# Formation energy and band gap of crystals of four elements

Below are 13 crystals of four elements with their formation energy and band gap, calculated with PBEsol using Quantum ESPRESSO 7.5. No calculation was needed for the mean atomic mass. It is fixed by each formula.

\begin{tabular}{lrrr}
\hline
crystal & mean atomic mass (u) & formation energy (eV/atom) & band gap (eV) \\
\hline
Y2AlGaO6 (P-6m2) & 37.05 & -3.07 & 2.964 \\
Zn2GaInO5 (P6\_3/mmc) & 43.92 & -1.67 & 1.244 \\
Al3Ga2As2P3 (R3m) & 46.32 & -0.45 & 1.156 \\
TaNbMnO6 (P4\_2nm) & 47.20 & -2.53 & 0.556 \\
Sr4RhSbO8 (C2/m) & 50.22 & -2.25 & 0.000 \\
ZrHfGe2O6 (R3m) & 51.10 & -2.51 & 3.522 \\
Ba3Y2O5F2 (I4/mmm) & 58.98 & -3.36 & 3.704 \\
TiAl3CuPt (Amm2) & 64.57 & -0.56 & 0.000 \\
ScVAl2Sb2 (F222) & 65.56 & -0.21 & 0.000 \\
La2MnCoSi2 (P-4m2) & 74.64 & -0.61 & 0.000 \\
CoNi12PdPt2 (Fmm2) & 78.74 & 0.00 & 0.000 \\
Zn3Pb2SeS4 (Imm2) & 81.78 & -0.54 & 0.295 \\
BaIn2SiGe (I4mm) & 93.54 & -0.28 & 0.000 \\
\hline
\end{tabular}

- Averaged over the 6 crystals that contain oxygen, the band gap is 1.998 eV. For the others it is 0.207 eV.
- As a rule, a larger band gap comes with a lower formation energy here, with some exceptions.
- Compare Al3Ga2As2P3 and Sr4RhSbO8. The band gap is 1.156 eV for Al3Ga2As2P3 and 0.000 eV for Sr4RhSbO8, so Al3Ga2As2P3 has the larger band gap. Still, its formation energy of -0.45 eV/atom is higher than the -2.25 eV/atom of Sr4RhSbO8.